## Electron affinity, ionisation energy and band gap across a set of films that contain magnesium

Here we look at 12 films that contain magnesium. For each one, the table gives the electron affinity, ionisation energy and band gap, calculated with HISS using the unnamed plane-wave code. The atomic positions and cell shapes come from an earlier relaxation with HSE06.

\begin{tabular}{lrrrrr}
\hline
crystal & crystal structure & film & electron affinity (eV) & ionisation energy (eV) & band gap (eV) \\
\hline
Sr2MgSb2(100) & Cmc2\_1 & 9.5 Å & 2.9 & 4.05 & 1.201 \\
MgZn2P2(11-20) & P-3m1 & 9.8 Å & 3.6 & 5.13 & 1.524 \\
Mg2ZnCdSe4(100) & I-42m & 11.8 Å & 5.1 & 6.98 & 1.848 \\
SrMg2As2(10-11) & P-3m1 & 6.8 Å & 2.0 & 4.42 & 2.470 \\
MgHgTe2(110) & I-42d & 9.1 Å & 3.6 & 6.11 & 2.503 \\
La2MgMnO6(11-20) & R-3 & 11.0 Å & 3.8 & 7.60 & 3.844 \\
MgNiO3(0001) & R-3 & 9.0 Å & 5.9 & 9.81 & 3.928 \\
Mg2CdSeS2(100) & Cmc2\_1 & 6.2 Å & 2.9 & 7.05 & 4.107 \\
Mg2V2O7(110) & C2/m & 15.1 Å & 4.1 & 9.24 & 5.110 \\
La2MgHfO6(11-20) & R-3 & 11.4 Å & 1.4 & 7.26 & 5.810 \\
MgTiO3(11-20) & R3c & 5.1 Å & 2.5 & 8.35 & 5.821 \\
MgSiO3(110) & Cmcm & 10.3 Å & 1.7 & 7.84 & 6.183 \\
\hline
\end{tabular}

Of all the crystals in the table, MgNiO3(0001) has the highest ionisation energy, at 9.81 eV, and Sr2MgSb2(100) has the lowest ionisation energy, at 4.05 eV. Comparing any two crystals in the table, the one with the larger band gap will usually have the higher ionisation energy too. This is a general pattern rather than a rule without exceptions. One exception is given by La2MgHfO6(11-20) and MgNiO3(0001), with values of band gap of 5.810 eV and 3.928 eV and values of ionisation energy of 7.26 eV and 9.81 eV. Here the crystal with the larger band gap, La2MgHfO6(11-20), has the lower ionisation energy.